Densities of states near the Fermi level, computed for crystals of four elements

This table covers 8 crystals of four elements. Their densities of states near the Fermi level were calculated with rev-vdW-DF2 using VASP. All structures were first relaxed with rVV10. The mean atomic mass is not a calculated result. It follows from the chemical formula.

```
crystal    structure  mean atomic mass (u)  DOS within 0.2 eV of the Fermi level (states/eV per atom)
TaSi2SnC2       P3m1                  63.3                                                       0.56
TaWSe3S         P3m1                 105.6                                                       0.43
TiSi2SnC2       P3m1                  41.1                                                       0.48
TaPtSe2S2       C2/m                  99.7                                                       0.55
Si2GeSnC2       P3m1                  45.3                                                       0.32
TaNbPdSe6         Cm                  94.9                                                       0.17
PtWSe2S2        C2/m                 100.2                                                       0.48
MgTiSnTe4        R3m                 100.2                                                       0.52
```

In this set, the mean atomic mass does not follow the density of states near the Fermi level in any recognizable way. TaSi2SnC2 and TaPtSe2S2 have nearly the same density of states near the Fermi level, 0.56 states/eV per atom and 0.55 states/eV per atom, but clearly different mean atomic masses, 63.3 u and 99.7 u. The density of states near the Fermi level ranges from 0.17 states/eV per atom for TaNbPdSe6 to 0.56 states/eV per atom for TaSi2SnC2.